Density, volume per atom and minimum direct gap of crystals of space group I4/mmm

For 8 crystals of space group I4/mmm, the density, volume per atom and minimum direct gap were calculated at the PBEsol level using VASP. The results are collected in the following table. The mean atomic mass follows from the formula alone and is not computed.

| crystal | mean atomic mass (u) | density (g/cm³) | volume per atom (Å³) | minimum direct gap (eV) |
|---|---|---|---|---|
| Zr2TiO6 | 36.3 | 5.85 | 10.30 | 1.5 |
| Zr2Pb3S7 | 85.7 | 5.81 | 24.48 | 1.0 |
| SnO2 | 50.2 | 2.83 | 29.44 | 1.7 |
| CaTa2Bi2O9 | 68.9 | 8.66 | 13.20 | 2.6 |
| BaAg2S2 | 83.4 | 6.43 | 21.56 | 1.0 |
| K4Br2O | 47.5 | 2.56 | 30.79 | 1.0 |
| GeO2 | 34.9 | 2.72 | 21.31 | 2.9 |
| SiO2 | 20.0 | 1.88 | 17.66 | 5.5 |

The mean atomic mass and the minimum direct gap tend to run in opposite directions: where the mean atomic mass is higher, the minimum direct gap is usually smaller. An exception: CaTa2Bi2O9 has a higher mean atomic mass than Zr2TiO6 (68.9 u and 36.3 u), but the minimum direct gap of CaTa2Bi2O9, 2.6 eV, is larger than that of Zr2TiO6, 1.5 eV. In the series SiO2 5.5 eV, GeO2 2.9 eV, SnO2 1.7 eV, one element moves down a group of the periodic table, and the minimum direct gap falls at each step.